**Table of band gaps for crystals that contain arsenic**

Below are calculated values of the band gaps for 13 crystals that contain arsenic. The method is HSE06, and the program is the unnamed code. The structures used here come from an earlier relaxation with PBE. The column with the mean atomic mass is not a computed result. It is derived from the formula.

```
crystal,structure,band gap (eV),mean atomic mass (u)
KNaTaAsO6,F-43m,3.650,41.40
B6As,R-3m,3.381,19.97
BAs,zinc blende,1.858,42.87
Ba2Al4AsP3,P2_1,1.550,55.04
ZnCdAs4,F222,0.913,79.58
GaInAsP,R3m,0.908,72.61
LaMnFeIr2As12,P-1,0.764,90.19
YCd4AsO4,P4/mmm,0.624,67.75
Ga2SbAs,P3m1,0.000,84.03
Ga6Sb3As2P,P31m,0.000,80.37
GaIn2Sb2As,P3m1,0.000,102.97
GaAs,Pa-3,0.000,72.32
Ge3Sn3As8,R-3m,0.000,83.81
```

The mean band gap is 0.182 eV for the 5 crystals that contain gallium. It is 1.593 eV for the remaining crystals. The table shows an inverse link. A larger band gap mostly comes with a lower mean atomic mass. LaMnFeIr2As12 and GaAs go against this tendency. The band gap of LaMnFeIr2As12 is larger, 0.764 eV against 0.000 eV. Yet its mean atomic mass is higher, 90.19 u against 72.32 u. The same holds for ZnCdAs4 and YCd4AsO4. The band gap of ZnCdAs4 is 0.913 eV, and that of YCd4AsO4 is 0.624 eV. So ZnCdAs4 has the larger band gap. But the mean atomic mass of ZnCdAs4 is higher, with 79.58 u against 67.75 u.